## Crystals of space group P1: band gap and volume per atom

Here 12 crystals of space group P1 are compared by their band gap and volume per atom, each value calculated with HSE06 as implemented in the unnamed code.

```
crystal         band gap (eV)  volume per atom (Å³)
CdAg2SnTe3S             0.961                31.581
InCuTeS                 0.469                25.729
Al8Ag3Au4Pt             0.000                16.888
In4Cu4Te3SeS4           0.227                25.098
Zn2HgTe3                0.674                27.851
Al8AgAu4Pt3             0.000                16.570
GaAg2BSeS3              2.546                19.628
Ge3Se5O                 1.947                25.704
TaV3O10                 3.323                10.814
ZrTiV2O8                2.236                10.483
GaInAg2TeSe3            1.131                28.080
Al5GaIn2Sb4As4          0.668                27.996
```

For InCuTeS the volume per atom is 25.729 Å³, for Ge3Se5O it is 25.704 Å³, nearly equal. Their band gap, however, is 0.469 eV and 1.947 eV respectively. For this set, knowing volume per atom tells us little about band gap. If only the 3 crystals that contain oxygen are taken, the mean band gap is 2.502 eV. Without them it is 0.742 eV.

Whether every one of these crystals can actually be made is not shown by such calculations. Some exist only on paper.